The table lists the band gap and ionisation energy of 20 films that contain silicon, calculated with HSE06 in VASP. All values refer to crystal structures that had been relaxed with PBE in an earlier step.

```
crystal           crystal structure              film  band gap (eV)  ionisation energy (eV)
Mg6SiGeSn(100)                 Imm2             9.2 Å           0.88                   4.019
Mg6SiGe2(100)                  Immm             9.1 Å           0.85                   4.064
TiSiC2(11-20)                  P3m1             4.8 Å           0.49                   4.438
SiGeSn3C3(11-20)                R3m             3.6 Å           0.48                   4.600
SiGe(100)                      Pnma  13.1 Å, H-capped           1.23                   4.748
Si3Sn(11-20)                   P3m1  12.2 Å, H-capped           1.44                   4.759
SiSn(100)                      Pmm2  10.7 Å, H-capped           1.49                   4.885
HfSiSe(100)                  P4/nmm             3.6 Å           0.46                   5.095
Si3GeSn2(100)                  Imm2   4.2 Å, H-capped           2.06                   5.253
SiGe3(11-20)                   P3m1   6.0 Å, H-capped           2.62                   5.471
SiGe2(100)                   Pmn2_1   4.0 Å, H-capped           2.88                   5.483
HfSiTe4(110)                 Cmc2_1             3.8 Å           2.16                   5.594
MgSiN2(010)                  Pna2_1             9.7 Å           4.14                   6.357
Si3N4(0001)                  P6_3/m             7.3 Å           3.19                   6.615
SiGeN2O(010)                     Cm             7.5 Å           2.90                   7.378
SiS2(110)                     I-42d             7.6 Å           3.39                   7.507
Si2GeN4(100)                 P2_1/m            13.5 Å           2.12                   7.513
TiSiO4(100)                    Cmmm             9.4 Å           2.09                   8.580
SiO2(110)                    rutile             9.0 Å           5.23                   9.042
SiGeO4(010)                P2_12_12             4.7 Å           5.49                   9.101
```

The highest ionisation energy in the table belongs to SiGeO4(010) (9.101 eV), the lowest ionisation energy to Mg6SiGeSn(100) (4.019 eV). Ionisation energy and band gap are positively correlated in this set: crystals whose ionisation energy is higher mostly have a larger band gap. TiSiO4(100) and MgSiN2(010) run counter to this tendency. With 8.580 eV, TiSiO4(100) has a higher ionisation energy than MgSiN2(010) with 6.357 eV, but a smaller band gap: 2.09 eV compared with 4.14 eV. The 4 crystals that contain oxygen have a mean ionisation energy of 8.525 eV, compared with 5.400 eV for the others.